For 8 crystals of two elements we computed the maximum zone-centre phonon frequency without LO shift and mean nearest-neighbour distance with revPBE in SIESTA, and the results are collected in the table. The mean atomic mass in the table is not a result of the calculations but follows directly from the formula.

```
crystal  structure  max. phonon at Γ, no LO shift (cm⁻¹)  mean nearest-neighbour distance (Å)  mean atomic mass (u)
K3P       P6_3/mmc                                166.55                                 3.36                 37.07
ZrRu     CsCl type                                183.67                                 2.85                 96.15
HfRu     CsCl type                                160.42                                 2.83                139.78
IrSn2     fluorite                                147.75                                 2.80                143.21
TiRu     CsCl type                                219.06                                 2.68                 74.47
TiFe     CsCl type                                222.83                                 2.58                 51.86
Ge3C         P-4m2                                534.24                                 2.22                 57.48
TiH2        I4/mmm                               1311.64                                 1.93                 16.63
```

Sorted from the highest maximum zone-centre phonon frequency without LO shift to the lowest maximum zone-centre phonon frequency without LO shift, the list starts with TiH2 at 1311.64 cm⁻¹ and ends with IrSn2 at 147.75 cm⁻¹. Most crystals with a larger mean nearest-neighbour distance show a lower maximum zone-centre phonon frequency without LO shift, but this holds as a tendency rather than a rule. An example that breaks the trend is K3P, which has a larger mean nearest-neighbour distance than IrSn2 (3.36 Å and 2.80 Å) but a maximum zone-centre phonon frequency without LO shift that is higher (166.55 cm⁻¹ and 147.75 cm⁻¹). Averaged over the 3 crystals that contain titanium, the maximum zone-centre phonon frequency without LO shift is 584.51 cm⁻¹. For the remaining crystals the average is 238.53 cm⁻¹. A clear example of a group trend is TiRu 219.06 cm⁻¹, ZrRu 183.67 cm⁻¹, HfRu 160.42 cm⁻¹: one element moves down its group, and with each step the maximum zone-centre phonon frequency without LO shift goes down.